### Table of computed energy above the bulk and mean nearest-neighbour distance for single layers

Calculations with SevenNet-0+D3(BJ) in SevenNet 0.13.0 provided the energy above the bulk and mean nearest-neighbour distance of the 13 single layers collected in the following table.

<table>
<tr><th>crystal</th><th>energy above the bulk (J/m²)</th><th>mean nearest-neighbour distance (Å)</th></tr>
<tr><td>Cu2WP2Cl2</td><td>0.44</td><td>2.29</td></tr>
<tr><td>BaSnF4</td><td>0.21</td><td>2.35</td></tr>
<tr><td>ZrNCl</td><td>0.28</td><td>2.35</td></tr>
<tr><td>PtSn2S6</td><td>0.39</td><td>2.46</td></tr>
<tr><td>Ga4TeSe3</td><td>0.31</td><td>2.48</td></tr>
<tr><td>MoTeS</td><td>0.62</td><td>2.51</td></tr>
<tr><td>GaGeTe</td><td>0.30</td><td>2.52</td></tr>
<tr><td>WSe2</td><td>0.56</td><td>2.54</td></tr>
<tr><td>SnS2</td><td>0.28</td><td>2.58</td></tr>
<tr><td>Mg2Br3Cl</td><td>0.16</td><td>2.61</td></tr>
<tr><td>HfSe2</td><td>0.46</td><td>2.68</td></tr>
<tr><td>WMoTe4</td><td>0.59</td><td>2.72</td></tr>
<tr><td>BiBr3</td><td>0.17</td><td>2.89</td></tr>
</table>

The mean nearest-neighbour distance does not follow the energy above the bulk in any recognizable way across the crystals listed. Among the crystals in the table, 3 contain tungsten. Their mean energy above the bulk is 0.53 J/m², compared with 0.32 J/m² for the remainder. The energy above the bulk ranges from 0.16 J/m² for Mg2Br3Cl to 0.62 J/m² for MoTeS.